Calculated mean nearest-neighbour distances of crystals that contain tin

This table contains mean nearest-neighbour distances of 13 crystals that contain tin, computed at the SG4 level with VASP 6.6.1. The mean atomic mass was obtained from the formula, not from the calculations.

```
crystal      structure  mean nearest-neighbour distance (Å)  mean atomic mass (u)
Si2SnO6           C222                                1.652                    30
SnO2              Pbca                                2.054                    50
Cu2ZnSnS4          I-4                                2.300                    55
ZnSnP2           I-42d                                2.396                    62
Cd2GeSnP4         Fmm2                                2.414                    68
Cd2GeSnP4          I-4                                2.406                    68
SiSn             P-3m1                                2.523                    73
Cu2ZnSnSe4       I-42m                                2.417                    78
CuAgHgSnSe4        I-4                                2.469                   101
PdSn         NiAs type                                2.721                   113
Cu2HgSnTe4        Fmm2                                2.614                   120
PtSnTe4           P2/m                                2.755                   137
SnPb3Te4         Pm-3m                                3.190                   156
```

Where the mean nearest-neighbour distance is larger, the mean atomic mass is usually higher too. One exception is given by SiSn and Cu2ZnSnSe4, with values of mean nearest-neighbour distance of 2.523 Å and 2.417 Å and values of mean atomic mass of 73 u and 78 u. Here the crystal with the larger mean nearest-neighbour distance, SiSn, has the lower mean atomic mass. The mean nearest-neighbour distance ranges from 1.652 Å for Si2SnO6 to 3.190 Å for SnPb3Te4.